# On the minimum direct gap and electron affinity of films that contain tin

Each of the 6 films that contain tin in the table has been treated with HSE06 in the unnamed code, and the minimum direct gap and electron affinity given there are the results of these calculations. Geometries were taken from an earlier relaxation with r2SCAN.

| crystal | crystal structure | film | minimum direct gap (eV) | electron affinity (eV) |
|---|---|---|---|---|
| IrSnSe(100) | P2_1/c | 11.8 Å | 0.769 | 3.82 |
| Si2GeSn(11-20) | R3m | 6.2 Å, H-capped | 2.112 | 2.98 |
| BeAg2SnSe4(100) | I-4 | 8.8 Å | 1.767 | 3.67 |
| Cu2SnTe3(100) | Imm2 | 4.3 Å | 1.019 | 4.06 |
| BeSnSb2(110) | I-42d | 10.7 Å | 0.690 | 4.44 |
| SnPbSe2(11-20) | R-3m | 13.0 Å | 1.183 | 3.58 |

The minimum direct gap ranges from 0.690 eV for BeSnSb2(110) to 2.112 eV for Si2GeSn(11-20). The table shows a general tendency for the electron affinity to decrease with increasing minimum direct gap, even if individual crystals depart from it. A comparison of BeAg2SnSe4(100) with SnPbSe2(11-20) runs the other way. With 1.767 eV against 1.183 eV, the minimum direct gap of BeAg2SnSe4(100) is larger, while its electron affinity, 3.67 eV against 3.58 eV, is larger.